For 7 crystals of space group P3_221, I calculated volume per atom and density with PBE+D3 in SIESTA 5.4.2, and the table collects them. Unlike the other columns, the mean atomic mass follows from the formula alone.

```
crystal  volume per atom (Å³)  mean atomic mass (u)  density (g/cm³)
Te                       32.9                   128             6.44
HgTe                     30.5                   164             8.93
Se                       24.9                    79             5.27
S                        23.6                    32             2.25
HgO                      16.0                   108            11.25
GeO2                     13.6                    35             4.25
SiO2                     12.3                    20             2.71
```

By and large, the volume per atom is larger for crystals whose mean atomic mass is higher. HgTe goes against this: its mean atomic mass is higher than that of Te (164 u against 128 u), yet its volume per atom is smaller, 30.5 Å³ against 32.9 Å³. If you take the 3 crystals that contain oxygen, their volume per atom averages 14.0 Å³, while the rest come to 28.0 Å³. The largest volume per atom in the table belongs to Te at 32.9 Å³, and the smallest to SiO2 at 12.3 Å³.